Calculations with SevenNet-l3i5 in SevenNet supplied the volume per atom and maximum zone-centre phonon frequency without LO shift for the 10 crystals that contain indium listed here.

| crystal | structure | volume per atom (Å³) | max. phonon at Γ, no LO shift (cm⁻¹) |
|---|---|---|---|
| Al2GaInO6 | R3 | 10.101 | 670.00 |
| AlInO3 | I4/mcm | 10.138 | 851.57 |
| Sc4In3N7 | C2/m | 12.218 | 550.11 |
| In4PClO4 | C2/m | 18.384 | 546.48 |
| TiInP2 | P4/mmm | 18.596 | 259.52 |
| In2PN | R3m | 20.543 | 422.56 |
| In5As4N | Cm | 26.102 | 381.88 |
| GaIn2As2P | Cm | 26.552 | 329.18 |
| InTlSe2 | I4/mcm | 29.918 | 209.72 |
| In5Sb2As2P | Imm2 | 31.546 | 294.90 |

Crystals with a larger volume per atom tend, on the whole, to have a lower maximum zone-centre phonon frequency without LO shift. The trend fails for In5As4N against TiInP2: In5As4N leads in volume per atom (26.102 Å³ against 18.596 Å³), but its maximum zone-centre phonon frequency without LO shift is higher (381.88 cm⁻¹ against 259.52 cm⁻¹).

Averaged over the 3 crystals that contain oxygen, the maximum zone-centre phonon frequency without LO shift is 689.35 cm⁻¹. For the remainder, the average is 349.70 cm⁻¹. The highest maximum zone-centre phonon frequency without LO shift in the table belongs to AlInO3 (851.57 cm⁻¹), the lowest to InTlSe2 (209.72 cm⁻¹). In4PClO4 and TiInP2 have nearly the same volume per atom, 18.384 Å³ and 18.596 Å³, but clearly different maximum zone-centre phonon frequencies without LO shift: 546.48 cm⁻¹ and 259.52 cm⁻¹.